**The elastic constant C12, mean nearest-neighbour distance and transverse speed of sound of crystals of space group P4mm**

The following table gathers the elastic constant C12, mean nearest-neighbour distance and transverse speed of sound of 13 crystals of space group P4mm. All values come from calculations with PBE, carried out in VASP 6.6.1.

| crystal | C12 (GPa) | mean nearest-neighbour distance (Å) | transverse speed of sound (km/s) |
|---|---|---|---|
| AlAgPtIr | 80.34 | 2.6830 | 1.976 |
| ScAl2GaN4 | 31.19 | 2.0217 | 5.722 |
| WMoSi2Ge2 | 108.23 | 2.6420 | 4.129 |
| Cs2Na2PBr | 2.23 | 3.2135 | 1.417 |
| Rb2Na2PBr | 1.95 | 3.1127 | 1.648 |
| SrTi2PbO6 | 71.34 | 2.0280 | 2.617 |
| Hf3TiCN3 | 182.01 | 2.1920 | 3.865 |
| SrHfSb2Te2 | 58.35 | 3.0810 | 1.916 |
| K2Ca2AsP | 3.63 | 3.0393 | 2.215 |
| K2Ca2SbAs | 3.81 | 3.1774 | 1.950 |
| K2Na2PBr | 0.88 | 3.0301 | 1.896 |
| CsRbICl | 10.10 | 3.4533 | 1.167 |
| NiPtRu2 | 103.89 | 2.6287 | 3.140 |

Of the crystals in the table, Hf3TiCN3 has the highest elastic constant C12, 182.01 GPa, and K2Na2PBr the lowest, 0.88 GPa. We can see a general tendency here: where the elastic constant C12 is higher, the transverse speed of sound is mostly higher as well. Looking closely, AlAgPtIr and ScAl2GaN4 do not fit the pattern. The elastic constant C12 is 80.34 GPa for AlAgPtIr and 31.19 GPa for ScAl2GaN4, while the transverse speed of sound is 1.976 km/s for AlAgPtIr and 5.722 km/s for ScAl2GaN4, so the transverse speed of sound of AlAgPtIr is lower. Among the crystals, 4 contain phosphorus. Their elastic constant C12 averages 2.17 GPa, and that of the others averages 72.14 GPa. In the series K2Na2PBr 0.88 GPa, Rb2Na2PBr 1.95 GPa, Cs2Na2PBr 2.23 GPa, only one element changes, moving down a group of the periodic table, and the elastic constant C12 rises at every step.